The entries of the following table give the density of states near the Fermi level and surface energy of 10 films that contain aluminium, as computed with PBE in VASP.

| crystal | crystal structure | film | DOS within 0.2 eV of the Fermi level (states/eV per atom) | surface energy (J/m²) |
|---|---|---|---|---|
| Al4SiC2(11-20) | R-3m | 5.3 Å | 0.10 | 1.227 |
| AlAg(11-20) | WC type | 8.9 Å | 0.37 | 0.852 |
| Al6CuPt2(10-10) | P-3m1 | 7.2 Å | 0.44 | 1.504 |
| Mn2AlB2(100) | Cmmm | 10.1 Å | 0.51 | 3.100 |
| Zn2AlNi3(101) | P4/mmm | 5.3 Å | 0.54 | 1.769 |
| Al4CoRh(11-20) | R-3m | 6.1 Å | 0.60 | 1.428 |
| TiTaAlC(11-20) | R3m | 4.6 Å | 0.60 | 2.461 |
| SrZrAl2Ge2(010) | Imm2 | 4.2 Å | 0.67 | 0.796 |
| Al2Tl2CoAu(11-20) | R-3m | 6.3 Å | 0.69 | 0.808 |
| NbMn2Al(110) | Heusler | 6.4 Å | 0.93 | 2.229 |

The density of states near the Fermi level and the surface energy do not appear to be related in any consistent way for these crystals. The two ends of the range in density of states near the Fermi level are marked by NbMn2Al(110), with 0.93 states/eV per atom, and by Al4SiC2(11-20), with 0.10 states/eV per atom.